The density, formation energy and lattice parameter c of crystals of space group Ccce from calculation

Gathered in the table are 8 crystals of space group Ccce, together with their density, formation energy and lattice parameter c as calculated with the unnamed plane-wave code using r2SCAN.

| crystal | density (g/cm³) | formation energy (eV/atom) | c (Å) |
|---|---|---|---|
| AuPb4 | 11.69 | -0.05 | 6.8360 |
| In4Au | 8.76 | -0.16 | 6.3917 |
| AuSn4 | 8.75 | 0.03 | 6.5334 |
| AuGe4 | 8.50 | 0.28 | 5.8967 |
| CuSn4 | 7.46 | 0.13 | 6.3172 |
| Ga4Ag | 6.94 | 0.09 | 5.5595 |
| AuSi4 | 6.32 | 0.39 | 5.6392 |
| CuSi4 | 4.04 | 0.40 | 5.4257 |

The data suggest that the density is generally lower in crystals whose formation energy is higher. One pair that goes against it is AuGe4 and Ga4Ag. Although AuGe4 has the higher formation energy, 0.28 eV/atom compared with 0.09 eV/atom, its density of 8.50 g/cm³ is higher than the 6.94 g/cm³ of Ga4Ag.